Films that contain arsenic: mean nearest-neighbour distance and minimum direct gap from calculation

The values in the table are the mean nearest-neighbour distance and minimum direct gap of 11 films that contain arsenic, each calculated with PBEsol in VASP 6.6.1.

```
crystal            crystal structure    film  mean nearest-neighbour distance (Å)  minimum direct gap (eV)
InAs(110)                zinc blende  12.9 Å                                2.623                      0.6
Al2GaSb2As(010)                 Imm2  19.1 Å                                2.531                      0.6
Ba2PbAs2(100)                 Cmc2_1   8.9 Å                                2.942                      0.8
GaIn2As2P(11-20)                P3m1   8.3 Å                                2.488                      1.1
Cd2AsI(11-20)                    R3m   9.0 Å                                2.634                      1.2
AlGa3As2P2(11-20)                R3m   9.8 Å                                2.374                      1.2
AlInAs2(11-20)                   R3m   8.3 Å                                2.507                      1.3
AlInAsP(010)                      Cc  12.2 Å                                2.425                      1.5
Ga2InAs3(010)                 Cmc2_1   3.5 Å                                2.444                      1.7
Al5SbAs3P(010)                    Cm   4.1 Å                                2.387                      1.8
Al3AsP2(11-20)                  P3m1   3.9 Å                                2.317                      2.2
```

Among these crystals, Ba2PbAs2(100) had the largest mean nearest-neighbour distance, at 2.942 Å, and Al3AsP2(11-20) the smallest, at 2.317 Å. Crystals with a larger mean nearest-neighbour distance mostly had a smaller minimum direct gap.

Not every pair followed this tendency. Ga2InAs3(010) had the larger mean nearest-neighbour distance (2.444 Å against 2.374 Å for AlGa3As2P2(11-20)), yet its minimum direct gap was larger: 1.7 eV against 1.2 eV. Cd2AsI(11-20) and Al2GaSb2As(010) likewise went against the trend. With 2.634 Å, Cd2AsI(11-20) had a larger mean nearest-neighbour distance than Al2GaSb2As(010) with 2.531 Å, while the minimum direct gap of Cd2AsI(11-20), 1.2 eV, was larger than that of Al2GaSb2As(010), 0.6 eV. Al2GaSb2As(010) and AlInAs2(11-20) matched closely in mean nearest-neighbour distance, with 2.531 Å and 2.507 Å, while their minimum direct gaps of 0.6 eV and 1.3 eV were clearly apart.